**Crystals of space group I-4 that contain sulfur: minimum direct gaps**

This table covers minimum direct gaps for 6 crystals of space group I-4 that contain sulfur. The numbers come from calculations. They were run in GPAW with PBEsol. The crystal structures were relaxed beforehand with PBE. The mean atomic mass is known from the formula alone. The calculations do not produce it.

| crystal | minimum direct gap (eV) | mean atomic mass (u) |
|---|---|---|
| MgCu2SnS4 | 0.22 | 49.79 |
| Cu2HgSiS4 | 0.53 | 60.50 |
| AlGaCu2S4 | 1.05 | 44.00 |
| GaCu2BS4 | 1.57 | 41.98 |
| ZnSO4 | 4.96 | 26.91 |
| BeSO4 | 7.03 | 17.51 |

BeSO4 has the largest minimum direct gap in the table, at 7.03 eV. MgCu2SnS4 has the smallest, at 0.22 eV. The minimum direct gap tends to go against the mean atomic mass. Crystals whose mean atomic mass is higher mostly have a minimum direct gap that is smaller. Not every pair fits. Cu2HgSiS4 has the higher mean atomic mass, 60.50 u compared with 49.79 u for MgCu2SnS4. Its minimum direct gap, 0.53 eV, is larger than the 0.22 eV of MgCu2SnS4.